Calculated electron affinity, band gap and ionisation energy of films with (11-20) faces

Below are the electron affinity, band gap and ionisation energy of 12 films with (11-20) faces, obtained from PBE calculations in CP2K. Structural relaxation preceded these calculations and used PBEsol.

| crystal | crystal structure | film | electron affinity (eV) | band gap (eV) | ionisation energy (eV) |
|---|---|---|---|---|---|
| Li2BrCl(11-20) | P3m1 | 4.0 Å | 2.09 | 5.542 | 7.6 |
| MgSiN2(11-20) | P3m1 | 6.2 Å | 3.13 | 1.932 | 5.1 |
| Pb5SeS4(11-20) | R-3m | 8.4 Å | 3.32 | 1.199 | 4.5 |
| Zn3SeS2(11-20) | P3m1 | 5.8 Å | 3.59 | 2.260 | 5.9 |
| Al2GaInSb4(11-20) | R3m | 4.4 Å | 3.73 | 1.250 | 5.0 |
| GeSnTeS(11-20) | R3m | 4.1 Å | 3.73 | 1.045 | 4.8 |
| ZnCdSeS(11-20) | P3m1 | 6.1 Å | 3.80 | 2.144 | 5.9 |
| Al4InAs3P2(11-20) | R3m | 4.0 Å | 3.82 | 2.000 | 5.8 |
| AlIn2SbAs2(11-20) | P3m1 | 8.6 Å | 3.89 | 1.015 | 4.9 |
| Ga5Sb2As2P(11-20) | R3m | 8.2 Å | 3.98 | 0.801 | 4.8 |
| ScInSe3(11-20) | P6_3/mmc | 8.6 Å | 4.20 | 1.066 | 5.3 |
| Al5Sb4As(11-20) | R3m | 8.6 Å | 4.21 | 0.754 | 5.0 |

Crystals with a larger band gap tend to have a smaller electron affinity. ZnCdSeS(11-20) is an exception: its band gap is larger than that of Pb5SeS4(11-20) (2.144 eV against 1.199 eV), yet its electron affinity is larger (3.80 eV against 3.32 eV). A further exception is Al4InAs3P2(11-20), which has a larger band gap than GeSnTeS(11-20) (2.000 eV against 1.045 eV) but a larger electron affinity (3.82 eV against 3.73 eV).